Crystals that contain fluorine, minimum direct gaps

I ran PBE calculations in FLEUR MaX-R8.1 for 18 crystals that contain fluorine, and the table collects their minimum direct gaps. I used structures that had already been relaxed with PBEsol. The mean atomic mass column comes from the chemical formula alone.

| crystal | mean atomic mass (u) | minimum direct gap (eV) |
|---|---|---|
| Li2HfF6 (P-31m) | 34.0 | 7.89 |
| YF3 (P-3m1) | 36.5 | 7.82 |
| MgF2 (rutile) | 20.8 | 7.11 |
| RbF (rock salt) | 52.2 | 5.89 |
| RbLiMgF4 (P4/mmm) | 27.5 | 5.70 |
| Li2TiF6 (P4_2/mnm) | 19.5 | 4.64 |
| BeCdF4 (Cmmm) | 32.9 | 4.34 |
| LaOF (R-3m) | 58.0 | 4.30 |
| CsBrF6 (R-3) | 40.9 | 4.06 |
| Rb2HgF4 (I4/mmm) | 63.9 | 3.45 |
| Sn2OF5 (C2/m) | 43.6 | 2.56 |
| MnF2 (rutile) | 31.0 | 2.26 |
| BaAgTeF (P4/nmm) | 97.9 | 1.70 |
| AgBiF4 (Cmmm) | 65.5 | 1.62 |
| K2InAgF6 (Fm-3m) | 41.5 | 1.50 |
| IrF3 (R-3c) | 62.3 | 1.31 |
| ScZn2Se3F (P-6m2) | 61.7 | 1.28 |
| SrCdAsF (P4/nmm) | 73.5 | 1.03 |

I see a general tendency for a larger minimum direct gap to go with a lower mean atomic mass. RbF does not fit the trend. Compared with MnF2, its minimum direct gap is larger (5.89 eV against 2.26 eV), while its mean atomic mass is higher (52.2 u against 31.0 u).

Li2HfF6 and Li2TiF6 likewise do not fit. Of the two, Li2HfF6 has the larger minimum direct gap, 7.89 eV as opposed to 4.64 eV, yet I get a mean atomic mass of 34.0 u for Li2HfF6, which is higher than the 19.5 u of Li2TiF6. The largest minimum direct gap in the table belongs to Li2HfF6 (7.89 eV), the smallest to SrCdAsF (1.03 eV). Mean minimum direct gap: 6.08 eV for the 3 crystals that contain lithium, 3.35 eV for all others.